Calculated maximum atomic spin moment, formation energy and volume per atom for crystals that contain nickel

The maximum atomic spin moment, formation energy and volume per atom below were calculated for 7 crystals that contain nickel with PBEsol, using VASP 6.6.1. Unlike the other columns, the mean atomic mass is taken from the formula.

\begin{tabular}{lrrrrr}
\hline
crystal & structure & max. spin moment of an atom (μB) & mean atomic mass (u) & formation energy (eV/atom) & volume per atom (Å³) \\
\hline
MnFeNi2Pt4 & I4/mmm & 3.5 & 126.1 & -0.2405 & 13.270 \\
MnFeNi3Pt3 & Pmm2 & 3.5 & 109.0 & -0.1987 & 12.721 \\
VFeNi6 & Fm-3m & 3.0 & 57.4 & -0.1242 & 10.729 \\
MnFe4Ni8PdPt2 & Fmm2 & 3.2 & 77.8 & -0.0710 & 11.735 \\
Ni6PdPt & P4/mmm & 0.7 & 81.7 & -0.0179 & 11.600 \\
CoNi & P2/m & 1.6 & 58.8 & 0.0029 & 10.359 \\
Fe9NiPdPt & Amm2 & 2.6 & 71.9 & 0.0485 & 11.924 \\
\hline
\end{tabular}

On the whole, the maximum atomic spin moment is smaller where the formation energy is higher. Fe9NiPdPt and Ni6PdPt are an exception. With 0.0485 eV/atom against −0.0179 eV/atom, Fe9NiPdPt has the higher formation energy, yet its maximum atomic spin moment of 2.6 μB is larger than the 0.7 μB of Ni6PdPt.